Listed here are 11 crystals of space group R-3m together with their Poisson's ratio, Young's modulus and maximum zone-centre phonon frequency without LO shift, which were computed with PET-OMAD-S using UPET 0.3.1.

| crystal | Poisson's ratio | Young's modulus (GPa) | max. phonon at Γ, no LO shift (cm⁻¹) |
|---|---|---|---|
| Sc2AlInN4 | 0.2614 | 292.7 | 665.33 |
| SrNiCl6 | 0.2853 | 24.8 | 338.01 |
| Al4CuIr | 0.3254 | 113.6 | 310.47 |
| YTlS2 | 0.2667 | 70.1 | 264.77 |
| K3Cu3Sb2 | 0.2950 | 26.5 | 250.26 |
| LiBiSe2 | 0.2579 | 55.6 | 234.77 |
| NbMo | 0.4006 | 118.7 | 224.93 |
| ScAlBi2 | 0.3327 | 57.5 | 181.68 |
| GaInSb2 | 0.3639 | 44.6 | 121.45 |
| ZrHf | 0.4034 | 55.2 | 121.42 |
| Bi3Sb2Te5 | 0.3791 | 33.8 | 115.52 |

There is a general tendency for the Poisson's ratio to be lower in crystals whose maximum zone-centre phonon frequency without LO shift is higher. This is not without exceptions. SrNiCl6, whose maximum zone-centre phonon frequency without LO shift of 338.01 cm⁻¹ is higher than that of LiBiSe2 (234.77 cm⁻¹), has a Poisson's ratio of 0.2853, which is higher than the 0.2579 of LiBiSe2. At one end of the range stands ZrHf, whose Poisson's ratio of 0.4034 is the highest in the table, and at the other end LiBiSe2, with 0.2579.